Table of ionisation energy and surface energy for films that contain gold

Here we collect calculated ionisation energy and surface energy for 8 films that contain gold. The calculations used PBEsol and were run in Quantum ESPRESSO 7.5.

```
crystal          crystal structure    film  ionisation energy (eV)  surface energy (J/m²)
Au2O3(010)                    Fdd2  12.8 Å                    6.54                    1.3
AlAuS3(010)                     Cc  11.3 Å                    6.09                    0.5
AuBiO3(010)                   Ama2  13.2 Å                    5.43                    0.6
ScAuO2(10-10)             P6_3/mmc  11.2 Å                    5.20                    0.8
ScAuGe(11-20)               P6_3mc   8.6 Å                    4.21                    1.5
InAuTe2(11-20)                 R3m   4.5 Å                    5.33                    0.2
In2CuAuO4(010)                C2/m   8.3 Å                    4.61                    1.0
GaAuTeSe(11-20)                R3m   6.4 Å                    4.95                    0.2
```

For this set of crystals, the ionisation energy does not follow the surface energy in any obvious way. Looking at the ionisation energy column, the largest value is 6.54 eV for Au2O3(010) and the smallest is 4.21 eV for ScAuGe(11-20).